### Crystals of space group Pmn2_1, calculated minimum optical phonon frequency, bulk modulus and formation energy

The minimum optical phonon frequency, bulk modulus and formation energy given here for 14 crystals of space group Pmn2_1 were calculated, with MACE-MPA-0 as the method and MACE 0.3.16 as the code.

| crystal | min. optical phonon at Γ (cm⁻¹) | bulk modulus (GPa) | formation energy (eV/atom) |
|---|---|---|---|
| Pb2SeS | 25 | 39 | -0.5560 |
| Mn2PtRuSb2 | 31 | 70 | -0.0632 |
| Mn2AsP | 132 | 115 | -0.4791 |
| Sc2TiPbO6 | 66 | 127 | -2.9560 |
| InPt2As | 48 | 133 | -0.4006 |
| Sc2ZrPbO6 | 68 | 146 | -3.0808 |
| Ti2SiGe | 114 | 146 | -0.6631 |
| Sc2HfPbO6 | 68 | 151 | -3.1287 |
| CoAuSi2 | 46 | 157 | -0.1395 |
| ScNbB2 | 165 | 190 | -0.6478 |
| OsAsP | 120 | 204 | -0.3847 |
| Nb2MnCrP2 | 136 | 227 | -0.8065 |
| ZrHfCN | 124 | 252 | -1.3153 |
| FeCoB2 | 184 | 261 | -0.3733 |

In most cases, the crystal with the higher minimum optical phonon frequency also has the higher bulk modulus. Against the tendency, the bulk modulus of Mn2AsP is lower than that of CoAuSi2 (115 GPa against 157 GPa), even though Mn2AsP has the higher minimum optical phonon frequency (132 cm⁻¹ against 46 cm⁻¹).

For the 4 entries that contain lead, the minimum optical phonon frequency averages 57 cm⁻¹. The remaining entries average 110 cm⁻¹. Of all entries, FeCoB2 has the highest minimum optical phonon frequency (184 cm⁻¹), while Pb2SeS has the lowest (25 cm⁻¹). The calculations do not establish that all of these crystals can be made, and a few of them exist only on paper.